# Crystals of three elements and their calculated band gap and linear thermal expansion coefficient at 300 K

For 8 crystals of three elements, the band gap and linear thermal expansion coefficient at 300 K were obtained from LDA calculations in Quantum ESPRESSO 7.5 and are collected in the following table. The values of the mean atomic mass follow from the formula of each crystal and are not computed quantities.

```json
[
  {"crystal": "ZrCO4", "structure": "I4_1/amd", "band gap (eV)": 4.27, "linear thermal expansion at 300 K (×10⁻⁶/K)": 4, "mean atomic mass (u)": 27.87},
  {"crystal": "Sr4TeS3", "structure": "Pm-3m", "band gap (eV)": 1.85, "linear thermal expansion at 300 K (×10⁻⁶/K)": 14, "mean atomic mass (u)": 71.78},
  {"crystal": "Be2TeSe", "structure": "P-4m2", "band gap (eV)": 1.63, "linear thermal expansion at 300 K (×10⁻⁶/K)": 7, "mean atomic mass (u)": 56.15},
  {"crystal": "Be2TeS", "structure": "P-4m2", "band gap (eV)": 1.38, "linear thermal expansion at 300 K (×10⁻⁶/K)": 7, "mean atomic mass (u)": 44.42},
  {"crystal": "Al2AsP", "structure": "P-4m2", "band gap (eV)": 1.08, "linear thermal expansion at 300 K (×10⁻⁶/K)": 3, "mean atomic mass (u)": 39.96},
  {"crystal": "AlBP2", "structure": "P-4m2", "band gap (eV)": 0.48, "linear thermal expansion at 300 K (×10⁻⁶/K)": 3, "mean atomic mass (u)": 24.93},
  {"crystal": "SrPb3S4", "structure": "Pm-3m", "band gap (eV)": 0.18, "linear thermal expansion at 300 K (×10⁻⁶/K)": 17, "mean atomic mass (u)": 104.68},
  {"crystal": "Pb4SeS3", "structure": "Pm-3m", "band gap (eV)": 0.00, "linear thermal expansion at 300 K (×10⁻⁶/K)": 19, "mean atomic mass (u)": 125.49}
]
```

For the 4 crystals that contain sulfur, the linear thermal expansion coefficient at 300 K averages 14 ×10⁻⁶/K, against 4 ×10⁻⁶/K for all other entries. A higher mean atomic mass is generally accompanied by a larger linear thermal expansion coefficient at 300 K, although the trend is not strict. This tendency does not hold for Al2AsP and ZrCO4. Although Al2AsP has the higher mean atomic mass of the two (39.96 u against 27.87 u), its linear thermal expansion coefficient at 300 K, 3 ×10⁻⁶/K, is smaller than that of ZrCO4, 4 ×10⁻⁶/K.